Table of minimum direct gap and mean nearest-neighbour distance: crystals of three elements

This page collects calculated values of minimum direct gap and mean nearest-neighbour distance for 12 crystals of three elements. All calculations were carried out in SIESTA with LDA+U.

```
crystal,minimum direct gap (eV),mean nearest-neighbour distance (Å)
SnSiO4 (P6_3mc),2.782,1.66
Si2CO2 (I-4m2),2.567,1.71
SiGeO4 (Cmmm),2.934,1.80
TiSiO4 (Cmmm),1.278,1.81
TaSbO5 (I4mm),1.831,1.89
MgTiO3 (R3c),3.621,1.91
CuBiO2 (P2_1/m),1.279,1.92
GeSnO4 (Cmmm),0.651,1.93
ZrTi3O8 (C222),2.573,1.95
Ti3SnO8 (Immm),1.860,1.96
HfTiO4 (I-4m2),2.830,1.97
Ba3TiO5 (I4/mcm),2.433,2.21
```

The minimum direct gaps range from 0.651 eV for GeSnO4 to 3.621 eV for MgTiO3. Comparing the mean nearest-neighbour distance with the minimum direct gap across the table reveals no consistent pattern. Although their mean nearest-neighbour distances are almost equal, at 1.80 Å and 1.81 Å, SiGeO4 and TiSiO4 differ markedly in minimum direct gap: 2.934 eV against 1.278 eV.